For 12 films that contain cobalt, we calculated net spin moment per atom, density of states near the Fermi level and work function with LDA, using GPAW 26.7.0. The results are given in the following table.

```
crystal          crystal structure                     film  net moment per atom (μB)  DOS within 0.2 eV of the Fermi level (states/eV per atom)  work function (eV)
Co3Cu2(001)                   Immm                    6.1 Å                      1.05                                                        1.4                 4.6
Fe3CoNiPd(010)                Amm2                    3.6 Å                      1.87                                                        1.2                 5.0
Co4Cu(001)                    Immm                   12.2 Å                      1.26                                                        1.1                 4.9
CoRh(100)                     Pmmn                    5.2 Å                      1.14                                                        1.6                 5.0
CoPd(10-10)                  P-3m1                    6.8 Å                      1.05                                                        1.2                 5.4
FeCo2Pt(010)                  C2/m                    7.7 Å                      1.62                                                        1.2                 4.8
MnCoSi(010)                   Pnma                    5.3 Å                      1.16                                                        0.8                 5.0
CoNi2CuPt2(001)                  –  12 Å, Co at the surface                      0.53                                                        1.4                 5.6
Co2Pd(11-20)             CdI2 type                    5.1 Å                      1.29                                                        1.1                 4.9
MnCo2Si(110)               Heusler                    5.8 Å                      0.98                                                        0.8                 5.1
In2CoNi(110)                P4/mmm                    8.6 Å                      0.07                                                        0.7                 4.8
CoAg(11-20)                WC type                    5.3 Å                      0.84                                                        1.1                 4.7
```

At the upper end of the net spin moment per atom column stands Fe3CoNiPd(010) with 1.87 μB. At the lower end stands In2CoNi(110) with 0.07 μB. Comparing the density of states near the Fermi level with the net spin moment per atom across the table reveals no consistent pattern. Among the entries, 3 contain palladium. Their mean net spin moment per atom is 1.40 μB, compared with 0.96 μB for the rest.